The following table summarizes calculated transverse speed of sound and Fermi velocity for 8 crystals of four elements. The calculations employed PBEsol as implemented in the unnamed code.

```
crystal,transverse speed of sound (km/s),mean Fermi velocity (×10⁵ m/s)
TiVIrMo (F-43m),3.28,3.208
TaVRuW (F-43m),2.75,3.037
TiAlNiCu (F-43m),3.25,3.144
HfTiAsC (P3m1),1.73,2.992
CuIrWMo (Pmm2),2.77,4.107
TiAgRuW (P4mm),2.44,3.432
AlGaPN (R3m),3.89,5.417
HfTiAsC (P4/mmm),3.48,5.446
```

Among the crystals considered, AlGaPN has the highest transverse speed of sound (3.89 km/s), while HfTiAsC (P3m1) has the lowest (1.73 km/s). Crystals with a higher Fermi velocity tend to have a higher transverse speed of sound.

A counterexample is given by CuIrWMo and TiVIrMo. With a Fermi velocity of 4.107 ×10⁵ m/s, CuIrWMo exceeds TiVIrMo (3.208 ×10⁵ m/s) in this respect, but its transverse speed of sound, 2.77 km/s, is lower than the 3.28 km/s found for TiVIrMo. Another deviation is found for TiAgRuW relative to TiAlNiCu. Despite a higher Fermi velocity (3.432 ×10⁵ m/s versus 3.144 ×10⁵ m/s), TiAgRuW has a transverse speed of sound of 2.44 km/s, which is lower than the 3.25 km/s obtained for TiAlNiCu.